Calculated values: volume per atom and minimum optical phonon frequency of crystals of space group I4mm that contain oxygen

Calculations with SevenNet-0, performed in SevenNet 0.13.0, provide the volume per atom and minimum optical phonon frequency of the 10 crystals of space group I4mm that contain oxygen shown below.

```
crystal,volume per atom (Å³),min. optical phonon at Γ (cm⁻¹)
InBiTeO2,19.58,-40.4
InBiSeO2,17.58,-54.1
InBiSO2,16.66,-109.8
ZrHfPb2O6,14.88,-58.9
Sr2CaHf2O7,14.66,-116.4
ZrSnPb2O6,14.63,-72.5
LaYZnO4,13.48,-135.6
TiCuPbO4,13.31,-177.9
LaAlPbO4,13.26,34.9
SrLaAlO4,12.94,104.7
```

Of the crystals listed, InBiTeO2 has the largest volume per atom, at 19.58 Å³, and SrLaAlO4 has the smallest, at 12.94 Å³. Knowing the minimum optical phonon frequency of a crystal in this table gives little indication of its volume per atom. The 3 crystals that contain indium have a mean volume per atom of 17.94 Å³, compared with 13.88 Å³ for the rest. For the series InBiSO2 16.66 Å³, InBiSeO2 17.58 Å³, InBiTeO2 19.58 Å³, whose members differ only in one element taken from successive periods of the same group, the volume per atom increases at every step. In the table of phonon frequencies, a negative value denotes an imaginary frequency, which indicates that the structure is not stable in this form. Whether every one of these crystals can actually be made is not settled by such calculations. Some are known only on paper.